**Calculated minimum direct gaps of crystals that contain gallium**

For 9 crystals that contain gallium, the table gives the minimum direct gaps. The calculations used HSE06@PBE as implemented in GPAW 26.7.0. All structures were first relaxed with PBEsol. Unlike the other columns, the mean atomic mass comes from the formula, not from the calculations.

| crystal | mean atomic mass (u) | minimum direct gap (eV) |
|---|---|---|
| GaSb (wurtzite) | 95.7 | 0.679 |
| GaInBP3 (P3m1) | 48.0 | 0.899 |
| AlGaIn4N6 (P3m1) | 53.3 | 1.165 |
| Ga2CS (P3m1) | 45.9 | 2.084 |
| AlGaInP3 (C222_1) | 50.7 | 2.239 |
| Sr2TaGaN4 (P4mm) | 60.2 | 2.501 |
| NbGaO4 (Cmmm) | 37.8 | 3.523 |
| AlGa4BN6 (Cm) | 33.4 | 3.826 |
| Al3Ga3WO12 (R3) | 35.0 | 4.898 |

At 4.898 eV, the minimum direct gap of Al3Ga3WO12 is the largest in the set. The minimum direct gap of GaSb is the smallest, at 0.679 eV. There is a tendency for the minimum direct gap to decrease as the mean atomic mass increases. For Sr2TaGaN4 and GaInBP3 the order is not as expected. Sr2TaGaN4 has a higher mean atomic mass (60.2 u against 48.0 u) and a larger minimum direct gap (2.501 eV against 0.899 eV). For the 3 crystals that contain indium, the mean minimum direct gap is 1.434 eV, against 2.918 eV for the rest.